The table below lists the elastic constant C11 and effective electron mass of 9 crystals of three elements, all calculated with PBE+D3 in SIESTA 5.4.2.

| crystal | structure | C11 (GPa) | electron mass (mₑ) |
|---|---|---|---|
| Li4AsH | I4_1/a | 43.3 | 0.300 |
| CsKF2 | P4/mmm | 44.8 | 0.484 |
| Li4PH | I4_1/a | 47.2 | 0.331 |
| Mg4TeSe3 | P-43m | 56.7 | 0.223 |
| Mg2PI | R3m | 64.4 | 0.188 |
| Zn4TeSe3 | P-43m | 80.1 | 0.097 |
| MgZnSe2 | R3m | 89.4 | 0.134 |
| CaMgGe | half-Heusler | 91.6 | 0.379 |
| Al2AsP | R3m | 141.3 | 0.325 |

Al2AsP stands out with the highest elastic constant C11 in the table (141.3 GPa), while the lowest elastic constant C11 belongs to Li4AsH (43.3 GPa). The elastic constant C11 and the effective electron mass seem to vary independently in this set of crystals, with no clear pattern linking them.